Calculated degree of spin polarisation near the Fermi level, net spin moment per atom and density of states near the Fermi level of crystals that contain aluminium

We calculated the degree of spin polarisation near the Fermi level, net spin moment per atom and density of states near the Fermi level of 12 crystals that contain aluminium with WC, using FLEUR, and collected the results in the table below. We took structures that had already been relaxed with PBE. The mean atomic mass needs no calculation of this kind, since the formula fixes it.

```
crystal,degree of spin polarisation (%),net moment per atom (μB),DOS within 0.2 eV of the Fermi level (states/eV per atom),mean atomic mass (u)
MnAlInNi (P4/mmm),1,0.6,0.6,63.86
Al2CoNi2Ge (P4mm),5,0.1,0.5,50.49
Al4CoNi2Ru (R-3m),10,0.1,0.5,48.16
TiAlNiCu (P4mm),11,0.1,0.8,49.27
MnAl3Ni4 (Im-3m),24,0.5,0.6,46.33
Al2CoRh (P4/mmm),27,0.1,0.4,53.95
Al2CoNiRu (I4mm),51,0.5,0.8,54.53
AlCo2Ag (P-6m2),53,0.5,1.2,63.18
AlCo2Cu2 (I4/mmm),63,0.3,1.0,54.39
AlCo2Cu (P4/mmm),73,0.3,1.3,52.10
TiAl2Rh (I4/mmm),79,0.3,0.9,51.19
AlFe2Mo (Heusler),84,0.2,0.9,58.66
```

As a rule of thumb for this table, the higher the degree of spin polarisation near the Fermi level, the higher the density of states near the Fermi level, although the trend is not strict. The trend does not hold for Al2CoRh and MnAlInNi. The degree of spin polarisation near the Fermi level is 27 % for Al2CoRh and 1 % for MnAlInNi, while the density of states near the Fermi level is 0.4 states/eV per atom for Al2CoRh, which is lower than the 0.6 states/eV per atom of MnAlInNi.